**Calculated values of electron affinity, ionisation energy and minimum direct gap for single layers**

The table below lists 10 single layers together with their electron affinity, ionisation energy and minimum direct gap, all of which were calculated with HSE06 in VASP 6.6.1. The structures used here were not relaxed with the same method but had been relaxed beforehand with PBE.

| crystal | electron affinity (eV) | ionisation energy (eV) | minimum direct gap (eV) |
|---|---|---|---|
| Bi3SbTe3Se3 | 4.79 | 5.7 | 1.25 |
| GeBiSbS4 | 4.75 | 6.3 | 1.71 |
| PtSnSe4 | 4.54 | 6.1 | 1.93 |
| ZnSe | 4.61 | 5.5 | 2.16 |
| ZnSnI4 | 3.70 | 6.1 | 2.54 |
| HgSnBr6 | 5.02 | 7.9 | 2.90 |
| ZnSnBr6 | 5.02 | 8.1 | 3.06 |
| PbI2 | 3.79 | 7.1 | 3.62 |
| Mg2SnBr6 | 3.19 | 7.0 | 4.04 |
| LiInCl4 | 4.17 | 9.1 | 4.93 |

- On the whole, the ionisation energy and the minimum direct gap rise together: where the ionisation energy is higher, the minimum direct gap is mostly larger too, with some exceptions.
- A counterexample is provided by GeBiSbS4, whose ionisation energy of 6.3 eV is higher than the 5.5 eV of ZnSe, while its minimum direct gap (1.71 eV) is nevertheless smaller than the 2.16 eV of ZnSe.
- The ionisation energy ranges from 5.5 eV for ZnSe up to 9.1 eV for LiInCl4, so these two crystals mark the lowest and the highest ionisation energy in the table.
- If we separate out the 3 crystals that contain selenium, their mean ionisation energy is 5.8 eV, while the others average 7.4 eV.